The following table holds calculated mean nearest-neighbour distance, Young's modulus and bulk modulus for 11 crystals of space group Pmmm. The calculations used PET-OMat-S and were run in UPET 0.3.1.

<table>
<tr><th>crystal</th><th>mean nearest-neighbour distance (Å)</th><th>Young's modulus (GPa)</th><th>bulk modulus (GPa)</th></tr>
<tr><td>YSc2AlN4</td><td>2.190</td><td>313.70</td><td>190.4</td></tr>
<tr><td>Fe7Co</td><td>2.458</td><td>136.91</td><td>35.8</td></tr>
<tr><td>Mn2CoNi5</td><td>2.503</td><td>223.49</td><td>169.0</td></tr>
<tr><td>In2Pt10AsP</td><td>2.580</td><td>155.55</td><td>190.5</td></tr>
<tr><td>Mn2Al4NiAg</td><td>2.595</td><td>144.23</td><td>127.4</td></tr>
<tr><td>Ti3TaSi4</td><td>2.598</td><td>140.31</td><td>140.7</td></tr>
<tr><td>TiNbSi2</td><td>2.602</td><td>167.21</td><td>147.7</td></tr>
<tr><td>CuRh3</td><td>2.654</td><td>257.27</td><td>216.4</td></tr>
<tr><td>CrFePt2</td><td>2.662</td><td>298.69</td><td>168.5</td></tr>
<tr><td>CaLiAlAs2</td><td>2.675</td><td>32.99</td><td>35.3</td></tr>
<tr><td>TiTaAl2</td><td>2.824</td><td>162.87</td><td>129.5</td></tr>
</table>

The bulk modulus ranges from 35.3 GPa for CaLiAlAs2 to 216.4 GPa for CuRh3. The Young's modulus and the bulk modulus mostly rise together: crystals with a higher Young's modulus usually show a higher bulk modulus. CrFePt2 and In2Pt10AsP go against this tendency: CrFePt2 has the higher Young's modulus of the two (298.69 GPa against 155.55 GPa), yet its bulk modulus, 168.5 GPa, is lower than that of In2Pt10AsP, 190.5 GPa.